Densities of states near the Fermi level computed for crystals that contain scandium

For 16 crystals that contain scandium I have put together the densities of states near the Fermi level below. None of these numbers are measured. They come from LDA calculations run in CP2K 2026.2. For the crystal structures, a relaxation with another method, PBE, was done first. The mean atomic mass column did not need any calculation, since it comes straight from the chemical formula.

```
crystal,DOS within 0.2 eV of the Fermi level (states/eV per atom),mean atomic mass (u)
Sc2Ni2Br3N3 (P-6m2),0.752,48.9
ScCu3 (I4/mmm),0.484,58.9
Sc5PN4 (I4/m),0.072,31.2
Sc2CuSiN4 (P-6m2),0.491,29.7
YScPb (I4/mmm),1.349,113.7
ScVGe4 (F222),0.454,64.4
Sc2MnSiN4 (P-6m2),0.203,28.6
Sc2V2SiGe (P4mm),1.128,48.8
ScN (rock salt),0.029,29.5
Sc3V3Tl2C2 (P-4m2),0.618,72.0
La2ScTiO6 (P4/mmm),0.332,46.7
ScH2 (fluorite),0.242,15.7
Sc4AlGeC2 (P-6m2),0.468,37.9
Sc2Pb (P6_3/mmc),1.654,99.0
ScNi5 (P6/mmm),1.005,56.4
Sc2Al (P6_3/mmc),1.266,39.0
```

The mean atomic mass and the density of states near the Fermi level mostly move together in this table, with a higher mean atomic mass usually meaning a higher density of states near the Fermi level. An example that does not fit is ScVGe4, whose mean atomic mass of 64.4 u is higher than the 39.0 u of Sc2Al, while its density of states near the Fermi level, at 0.454 states/eV per atom, is lower than the 1.266 states/eV per atom of Sc2Al. Another pair that does not fit is La2ScTiO6 and Sc2CuSiN4. Although La2ScTiO6 has the higher mean atomic mass, at 46.7 u versus 29.7 u, its density of states near the Fermi level is lower: 0.332 states/eV per atom against 0.491 states/eV per atom for Sc2CuSiN4. The density of states near the Fermi level ranges from 0.029 states/eV per atom for ScN up to 1.654 states/eV per atom for Sc2Pb. The 5 crystals that contain nitrogen have a mean density of states near the Fermi level of 0.309 states/eV per atom, the others one of 0.818 states/eV per atom.